I run PBEsol calculations in Quantum ESPRESSO 7.5 for 9 crystals of four elements, and the table shows the resulting formation energy, minimum direct gap and mean nearest-neighbour distance. The mean atomic mass is taken from the formula, not from the calculations.

| crystal | structure | formation energy (eV/atom) | mean atomic mass (u) | minimum direct gap (eV) | mean nearest-neighbour distance (Å) |
|---|---|---|---|---|---|
| Y8Te3SO8 | P4/mmm | -3.07 | 62.7 | 1.5 | 2.441 |
| Sr2ZrSnO6 | Amm2 | -2.83 | 48.1 | 3.0 | 2.178 |
| ScAlBi2O6 | P4/mmm | -2.10 | 58.6 | 1.0 | 2.060 |
| SrSn2PbO6 | Fm-3m | -1.86 | 62.8 | 1.4 | 2.202 |
| NaAuRe2O8 | I-4 | -1.42 | 60.0 | 1.2 | 1.865 |
| BaSrCu4O4 | I-4m2 | -1.38 | 54.3 | 1.6 | 1.964 |
| ScGaN2O8 | P-4 | -1.02 | 22.6 | 3.9 | 1.465 |
| Zn3Cd3Te5S | P3m1 | -0.39 | 100.3 | 0.4 | 2.625 |
| Al3GaInAs5 | Imm2 | -0.35 | 64.0 | 0.9 | 2.478 |

Of all the crystals here, Zn3Cd3Te5S comes out with the largest mean nearest-neighbour distance (2.625 Å), while ScGaN2O8 has the smallest (1.465 Å). The mean nearest-neighbour distance and the mean atomic mass mostly go together. A larger mean nearest-neighbour distance usually comes with a higher mean atomic mass. Compare Sr2ZrSnO6 with NaAuRe2O8. The mean nearest-neighbour distance is 2.178 Å for Sr2ZrSnO6 and 1.865 Å for NaAuRe2O8. The mean atomic mass is 48.1 u and 60.0 u. So Sr2ZrSnO6 has the larger mean nearest-neighbour distance and yet the lower mean atomic mass.